### Crystals that contain hafnium: refractive index, band gap, mean nearest-neighbour distance and static permittivity

Calculations with PBE+D3(BJ) in the unnamed code supplied the refractive index, band gap, mean nearest-neighbour distance and static permittivity shown for the 10 crystals that contain hafnium in this table.

| crystal | long-wavelength refractive index | band gap (eV) | mean nearest-neighbour distance (Å) | static relative permittivity |
|---|---|---|---|---|
| ZrHfF8 (C222) | 1.627 | 5.8 | 2.123 | 10.22 |
| HfCl4 (C2/c) | 1.802 | 3.8 | 2.384 | 5.67 |
| HfS2 (CdI2 type) | 3.007 | 0.8 | 2.541 | 30.44 |
| ZrHf2S6 (P-3m1) | 3.065 | 0.7 | 2.546 | 32.81 |
| Hf3SeS5 (P31m) | 3.097 | 0.7 | 2.551 | 31.80 |
| HfPI (P3m1) | 3.358 | 1.5 | 2.678 | 18.27 |
| ZrHf3P4I4 (P3m1) | 3.405 | 1.5 | 2.679 | 18.63 |
| ZrHfP2I2 (Pm) | 3.451 | 1.4 | 2.680 | 18.98 |
| Zr3HfP4I4 (P3m1) | 3.497 | 1.4 | 2.683 | 19.35 |
| ZrHfI8 (P2) | 2.345 | 1.8 | 2.772 | 8.35 |

No crystal here exceeds Zr3HfP4I4 in refractive index, and none falls below ZrHfF8, whose value of 1.627 compares with 3.497 for Zr3HfP4I4. As a rule, though with exceptions, a crystal whose refractive index is higher also has a larger mean nearest-neighbour distance. Not every pair follows it, however. For HfPI the refractive index is 3.358 and for ZrHfI8 it is 2.345, so HfPI has the higher refractive index, but its mean nearest-neighbour distance of 2.678 Å is smaller than the 2.772 Å found for ZrHfI8. Taking only the 4 crystals that contain phosphorus, the refractive index averages 3.428, whereas the others average 2.490.

PBE+D3(BJ) typically underestimates band gaps compared with measurement.